We calculate the density of states near the Fermi level and work function of 18 films with (11-20) faces with r2SCAN, using VASP, and collect the results in the table below. A relaxation with PBE provides the crystal structures used here.

```
crystal	crystal structure	film	DOS within 0.2 eV of the Fermi level (states/eV per atom)	work function (eV)
Ti(11-20)	P6/mmm	4.6 Å	2.3	3.805
Zr(11-20)	hcp	4.8 Å	1.6	3.221
AlRuW(11-20)	P3m1	7.1 Å	0.8	4.264
GaCuTe2(11-20)	R-3m	6.1 Å	0.7	4.822
ZrWC(11-20)	P3m1	6.3 Å	0.5	3.223
NiAuSn2(11-20)	P-3m1	6.3 Å	0.5	4.371
Ti2SnC(11-20)	P6_3/mmc	7.9 Å	0.5	3.731
NbN(11-20)	WC type	8.9 Å	0.5	4.140
Zr3MoN4(11-20)	P-6m2	6.2 Å	0.5	3.683
ZrTi3N4(11-20)	R-3m	4.6 Å	0.5	2.985
ZrHfN2(11-20)	P-6m2	9.5 Å	0.5	3.947
TiNbN2(11-20)	P3m1	9.6 Å	0.5	3.469
Nb2MoCN2(11-20)	P-6m2	8.9 Å	0.5	4.172
TaVC2(11-20)	–	9 Å, V at the surface	0.4	4.093
MoC(11-20)	WC type	10.2 Å	0.4	4.210
PdRuSi4(11-20)	R-3m	8.1 Å	0.4	4.683
Sr2Ca3Al5Si5(11-20)	–	10 Å, Sr at the surface	0.4	3.743
WSiC2(11-20)	R3m	7.8 Å	0.4	4.609
```

With 4.822 eV, GaCuTe2(11-20) tops the table in work function, and ZrTi3N4(11-20) comes last with 2.985 eV. Knowing the work function of a crystal here says little about its density of states near the Fermi level. Although the work function of Zr(11-20) (3.221 eV) is close to that of ZrWC(11-20) (3.223 eV), the two differ clearly in density of states near the Fermi level, with 1.6 states/eV per atom and 0.5 states/eV per atom. For the 5 crystals that contain zirconium, we find a mean work function of 3.412 eV. The remaining crystals average 4.162 eV.